### Crystals of space group R3m that contain arsenic: estimated Vickers hardness and Poisson's ratio

Below are estimated Vickers hardness and Poisson's ratio of 19 crystals of space group R3m that contain arsenic, all computed with PBE in VASP.

| crystal | estimated Vickers hardness (GPa) | Poisson's ratio |
|---|---|---|
| In4SbAsP2 | 4 | 0.287 |
| In2AsP | 4 | 0.278 |
| Ga5As4P | 6 | 0.227 |
| AlIn4As4P | 4 | 0.274 |
| Al4AsP3 | 7 | 0.259 |
| Al4SbAs3 | 5 | 0.254 |
| Ga7As2P5 | 7 | 0.227 |
| Al2Ga2SbAs3 | 4 | 0.283 |
| GaBSbAs | 8 | 0.201 |
| Al2Ga2Sb3As | 5 | 0.246 |
| AlGa4As5 | 6 | 0.233 |
| Ga5As2P3 | 7 | 0.228 |
| Ga5SbAs2P2 | 2 | 0.380 |
| Al4As3P | 6 | 0.255 |
| Ga2AsP | 7 | 0.225 |
| GaAlAs2 | 6 | 0.241 |
| AlInAs2 | 5 | 0.266 |
| Al4SbAs2P | 6 | 0.255 |
| Ga2In3Sb2As3 | 4 | 0.272 |

By and large, the crystals with the higher estimated Vickers hardness are those with the lower Poisson's ratio. Al4AsP3 and Ga5As4P break the pattern. The estimated Vickers hardness of Al4AsP3 is higher (7 GPa against 6 GPa), but its Poisson's ratio is higher (0.259 against 0.227). Poisson's ratio ranges from 0.201 for GaBSbAs to 0.380 for Ga5SbAs2P2.